# Defect formation energy and density of states near the Fermi level of selected point defects in crystals that contain aluminium

The defect formation energy and density of states near the Fermi level of 11 point defects in crystals that contain aluminium were determined by PBE calculations in GPAW and are presented below.

```
crystal,crystal structure,defect,defect formation energy (eV),DOS within 0.4 eV of the Fermi level (states/eV per atom)
AlMo6Si,Pm-3,"Mo-on-Al antisite, cell of 32 atoms",2.065,0.6
AlGaNi2,Heusler,"Ga vacancy, cell of 31 atoms",1.755,0.5
AlCuPt2,Pmmm,"Cu vacancy, +1% biaxial strain in the (100) plane, cell of 31 atoms",1.172,0.3
Al3In,I4/mmm,"In-on-Al antisite (site 1 of 2), cell of 36 atoms",0.379,0.5
TiAl6W,P4/mmm,"Ti vacancy, cell of 31 atoms",2.680,0.4
TaAl3,I4/mmm,"Ta vacancy, cell of 35 atoms",1.796,0.2
Ta3Al5,P4/mmm,"Ta vacancy (site 3 of 3), cell of 31 atoms",0.216,0.4
CaAl2InAs,P3m1,"As-on-Ca antisite, cell of 30 atoms",2.564,0.4
Mo2AlC,P6_3/mmc,"N interstitial, cell of 33 atoms",-0.663,0.6
MgAl2,Cmcm,"Mg vacancy, cell of 35 atoms",0.697,0.4
Hf2Al4C5,R-3m,"C vacancy (next to 6 Hf), cell of 32 atoms",1.496,0.2
```

Within this table, no clear relation between the density of states near the Fermi level and the defect formation energy is apparent. Among the crystals considered, the Ti vacancy in TiAl6W has the highest defect formation energy (2.680 eV), while the N interstitial in Mo2AlC has the lowest (-0.663 eV).

Defect energies are reported for neutral defects, with atoms exchanged against the pure elements.